### A look at the mean nearest-neighbour distance and formation energy of crystals that contain rhenium

For this comparison I took 10 crystals that contain rhenium and calculated their mean nearest-neighbour distance and formation energy with MACE-MPA-0, using MACE 0.3.16. I include the mean atomic mass for reference. It depends only on the formula.

```
crystal        structure  mean atomic mass (u)  mean nearest-neighbour distance (Å)  formation energy (eV/atom)
CsRe2O6            Fd-3m                    67                                 2.08                       −1.84
TiReB               Fmmm                    82                                 2.35                       −0.55
NiReP       half-Heusler                    92                                 2.36                        0.58
GaPtRe2             Pmmm                   159                                 2.59                        0.16
Re3Pb               P4mm                   191                                 2.65                        1.06
TiNbRe2             C2/m                   128                                 2.69                       −0.25
ReTe2               Pa-3                   147                                 2.70                        0.18
Sr2MgReSe6         Fm-3m                    86                                 2.72                       −0.84
ReW4                R-3m                   184                                 2.73                        0.04
RuRe                R-3m                   144                                 2.74                        0.05
```

I see a general tendency for the formation energy to be higher when the mean atomic mass is higher. It is a tendency, not a law. ReW4 and NiReP break the pattern. With 184 u, ReW4 has the higher mean atomic mass (against 92 u for NiReP), while its formation energy of 0.04 eV/atom is lower than the 0.58 eV/atom of NiReP. Re3Pb has the highest formation energy here (1.06 eV/atom), while CsRe2O6 sits at the other end with −1.84 eV/atom.